# Computed electron affinity and band gap across films with (001) faces

The table covers 6 films with (001) faces. Each row gives electron affinity and band gap as calculated with r2SCAN+D3(BJ), using GPAW. These values use structures that I first relax with PBE.

| crystal | crystal structure | film | electron affinity (eV) | band gap (eV) |
|---|---|---|---|---|
| Li2CO3(001) | C2/c | 5.8 Å | 0.62 | 5.71 |
| Na2InCuP2(001) | – | 7 Å, Na at the surface | 1.79 | 0.46 |
| Li2InCuP2(001) | – | 7 Å, Li at the surface | 2.55 | 0.97 |
| Hg(001) | bcc | 9.4 Å | 4.22 | 0.97 |
| GaN(001) | rock salt | 12.8 Å | 4.46 | 0.45 |
| GeO2(001) | Pbcn | 9.7 Å | 5.16 | 2.77 |

The band gap ranges from 0.45 eV for GaN(001) up to 5.71 eV for Li2CO3(001). I see no clear relation between the band gap and the electron affinity in this table.